Calculated maximum atomic spin moment and maximum gap near the Fermi level for point defects in crystals that contain oxygen

Here are 15 point defects in crystals that contain oxygen with their maximum atomic spin moment and maximum gap near the Fermi level. The values come from BLYP calculations run in SIESTA. The structures themselves come from an earlier relaxation with r2SCAN, not with the method used here.

| crystal | crystal structure | defect | max. spin moment of an atom (μB) | max. gap near the Fermi level (eV) |
|---|---|---|---|---|
| La2MgGeO6 | R-3 | Al-doped, cell of 40 atoms | 0.062 | 4.3 |
| Mg2Al3GaO8 | R-3m | Al vacancy, cell of 27 atoms | 0.539 | 3.8 |
| MgTiO3 | R3c | Ta-doped, cell of 40 atoms | 0.166 | 3.4 |
| Ba2ZrO4 | I4/mmm | Cs-doped, cell of 35 atoms | 0.151 | 3.1 |
| Ba3MgTaNbO9 | P3m1 | Ba vacancy (site 2 of 3), cell of 29 atoms | 0.317 | 2.8 |
| NaTi2BiO6 | R3 | Sb-doped, cell of 40 atoms | 0.181 | 2.6 |
| BaSrHf2O6 | Cmmm | O interstitial, cell of 31 atoms | 1.091 | 2.5 |
| ZnSiO3 | Imm2 | N-doped, cell of 50 atoms | 0.666 | 1.7 |
| CdSiSnO5 | C2/c | In-doped, cell of 32 atoms | 0.237 | 1.6 |
| Ba2SrWO6 | R-3 | W-on-Ba antisite, cell of 30 atoms | 1.357 | 1.4 |
| Li2TaNbO6 | R3 | Ni-doped, cell of 40 atoms | 1.171 | 1.2 |
| HfSn3O8 | C222 | 12.5% N | 0.905 | 1.0 |
| MgMoO4 | P2/c | 6.25% P | 0.650 | 0.9 |
| SnO2 | Pbcn | Sn vacancy, cell of 47 atoms | 0.719 | 0.8 |
| CdSnO3 | R-3 | N-doped, cell of 40 atoms | 0.703 | 0.7 |

As a rule, a larger maximum gap near the Fermi level goes along with a smaller maximum atomic spin moment in this table, though it doesn't hold for every pair. The O interstitial in BaSrHf2O6 and MgMoO4 with 6.25% P go against it. The maximum gap near the Fermi level of the O interstitial in BaSrHf2O6 is larger than that of MgMoO4 with 6.25% P (2.5 eV and 0.9 eV), but the maximum atomic spin moment of the O interstitial in BaSrHf2O6 is larger: 1.091 μB compared with 0.650 μB. The same thing happens with the W-on-Ba antisite in Ba2SrWO6 and N-doped CdSnO3. The maximum gap near the Fermi level of the W-on-Ba antisite in Ba2SrWO6 is larger than that of N-doped CdSnO3 (1.4 eV vs. 0.7 eV), yet its maximum atomic spin moment is larger (1.357 μB vs. 0.703 μB). Split the table by whether the crystals contain tin: the 4 that do average 1.0 eV in maximum gap near the Fermi level, the others 2.5 eV.